### Crystals that contain oxygen: formation energy and mean nearest-neighbour distance

This record gives calculated formation energy and mean nearest-neighbour distance for 8 crystals that contain oxygen. The calculations were run in MACE with MACE-MPA-0.

| crystal | formation energy (eV/atom) | mean nearest-neighbour distance (Å) |
|---|---|---|
| CuO2 (Fd-3m) | -0.229 | 1.9405 |
| Hg2Ir2O7 (Fd-3m) | -0.761 | 2.0480 |
| ZrTeO (P2_13) | -2.066 | 2.3902 |
| Sr2HfSnO6 (P4/mbm) | -2.967 | 2.1824 |
| HfSi3O8 (P3m1) | -3.028 | 1.6452 |
| LaY2ScSi4O14 (C2) | -3.354 | 1.7523 |
| ZrO2 (fluorite) | -3.454 | 2.2335 |
| La3YO6 (R-3) | -3.640 | 2.3301 |

Across these crystals, the mean nearest-neighbour distance gave no useful indication of the formation energy. The upper end of the mean nearest-neighbour distance range was 2.3902 Å, for ZrTeO. The lower end was 1.6452 Å, for HfSi3O8.